## Comparing maximum zone-centre phonon frequency without LO shift, minimum optical phonon frequency and density of states near the Fermi level across crystals of three elements

For 6 crystals of three elements, the maximum zone-centre phonon frequency without LO shift, minimum optical phonon frequency and density of states near the Fermi level were calculated with HSE12. The calculations were done in the unnamed plane-wave code. The table shows the results.

```
crystal  structure  max. phonon at Γ, no LO shift (cm⁻¹)  min. optical phonon at Γ (cm⁻¹)  DOS within 0.2 eV of the Fermi level (states/eV per atom)
TiAlAg2     P4/mmm                                234.18                            85.04                                                      0.343
InNi2Cu     I4/mmm                                241.87                           149.59                                                      0.215
TiAlPt2     P4/mmm                                371.48                            81.16                                                      0.288
Ta2VN3         R32                                662.42                           238.67                                                      0.021
InCuPd2     I4/mmm                                196.59                           120.21                                                      0.192
Fe2PtSi      F-43m                                258.21                           169.49                                                      0.127
```

The table spans values of the density of states near the Fermi level from 0.021 states/eV per atom to 0.343 states/eV per atom. The top value is found for TiAlAg2. The bottom value is found for Ta2VN3. The minimum optical phonon frequency and the density of states near the Fermi level seem to move in opposite directions. There may be exceptions to this. Comparing TiAlAg2 and TiAlPt2 shows an exception. The minimum optical phonon frequency is higher for TiAlAg2 (85.04 cm⁻¹) than for TiAlPt2 (81.16 cm⁻¹). The density of states near the Fermi level, however, is higher for TiAlAg2 (0.343 states/eV per atom) than for TiAlPt2 (0.288 states/eV per atom).